This entry collects change in volume per atom and distance to the site's neighbours of 10 point defects in crystals that contain antimony, each obtained with PET-OMat-S in UPET 0.3.1.

| crystal | crystal structure | defect | change in volume (%) | mean distance to neighbours (Å) |
|---|---|---|---|---|
| GaSb | wurtzite | 25% Ge | 2.43 | 2.6989 |
| Al2GaSb2As | Imm2 | Sn-doped, cell of 30 atoms | 1.71 | 2.8008 |
| Al2Ga3Sb5 | R3m | Hg-doped, cell of 30 atoms | 0.98 | 2.7984 |
| LuNiSb | half-Heusler | Cu-doped, cell of 24 atoms | 0.67 | 2.7525 |
| CuSbS2 | Pnma | 12.5% Ti | 0.46 | 2.3665 |
| Al2In2Sb3P | R3m | Si-doped, cell of 32 atoms | 0.06 | 2.5901 |
| Ga7Sb6As | R3m | Sn-doped, cell of 42 atoms | −0.04 | 2.6377 |
| Al5SbAs4 | R3m | Si-doped, cell of 40 atoms | −0.25 | 2.5114 |
| Mg3SbAs | Pm | S-doped, cell of 30 atoms | −0.40 | 2.8628 |
| Sb | R-3m | 6.25% Au | −5.67 | 3.0055 |

The distance to the site's neighbours of Sb with 6.25% Au, 3.0055 Å, is the largest distance to the site's neighbours listed, while that of CuSbS2 with 12.5% Ti, 2.3665 Å, is the smallest distance to the site's neighbours. In this set, changes in volume per atom and distances to the site's neighbours vary without any clear connection.